Computed change in volume per atom and distance to the site's neighbours for selenium-doped crystals

For 10 selenium-doped crystals, the table reports the change in volume per atom and distance to the site's neighbours as calculated with PET-OMat-S in UPET 0.3.1.

```
crystal      crystal structure                                                               defect  change in volume (%)  mean distance to neighbours (Å)
Ba2YInTe5               Cmc2_1                                           Se-doped, cell of 36 atoms                −0.948                            2.865
ZnS                zinc blende                                           Se-doped, cell of 54 atoms                 1.362                            2.655
Zr2Co2BiSb                 R3m                                           Se-doped, cell of 24 atoms                −2.167                            2.597
Na4HgP2                   R-3m                                           Se-doped, cell of 28 atoms                 0.871                            2.558
Mg4AsBr3Cl2              P-62m                                           Se-doped, cell of 30 atoms                 0.448                            2.528
FeP                       Pnma  Se-doped, +4.5% biaxial strain in the (001) plane, cell of 32 atoms                 0.333                            2.396
MgAl2O4                 spinel                                           Se-doped, cell of 56 atoms                 2.733                            2.380
Al2O3                     R-3c                                           Se-doped, cell of 40 atoms                 2.743                            2.208
Si3N4                    I-43d                                           Se-doped, cell of 28 atoms                 5.705                            2.194
BeO                   P4_2/mnm                                           Se-doped, cell of 32 atoms                 7.194                            2.040
```

The table shows a tendency for the change in volume per atom to be smaller when the distance to the site's neighbours is larger. Compared with Se-doped FeP, Se-doped ZnS has a larger distance to the site's neighbours (2.655 Å against 2.396 Å) and still a change in volume per atom that is larger (1.362 % against 0.333 %). Among the crystals that contain oxygen, 3 in number, the distance to the site's neighbours averages 2.209 Å. Among the rest it averages 2.542 Å. Of all entries, Se-doped Ba2YInTe5 has the largest distance to the site's neighbours (2.865 Å) and Se-doped BeO the smallest distance to the site's neighbours (2.040 Å).